For 7 crystals that contain oxygen, we calculated the band gap and effective electron mass with PBEsol, using VASP. The results are collected in the table below. The geometries used here come from an earlier relaxation with PBE. No calculation was needed for the mean atomic mass, which is given by the formula.

| crystal | structure | mean atomic mass (u) | band gap (eV) | electron mass (mₑ) |
|---|---|---|---|---|
| ZrSiO4 | F-43m | 30.6 | 5.01 | 0.7 |
| Si3SnO8 | Pmm2 | 27.6 | 3.03 | 0.3 |
| LaAl2BiO6 | P4_2/mcm | 49.8 | 2.68 | 0.5 |
| Lu4Ti3O12 | R-3 | 54.5 | 2.61 | 1.4 |
| ScZnGaO4 | Imma | 34.9 | 2.46 | 0.3 |
| Mg6MnO8 | Fm-3m | 21.9 | 2.25 | 3.1 |
| Ba2ZrTiO6 | P4/mmm | 51.0 | 2.14 | 0.6 |

The effective electron mass does not follow the band gap in any clear way in this set. The band gap ranges from 2.14 eV for Ba2ZrTiO6 to 5.01 eV for ZrSiO4.

Measured band gaps are usually larger than those calculated with PBEsol.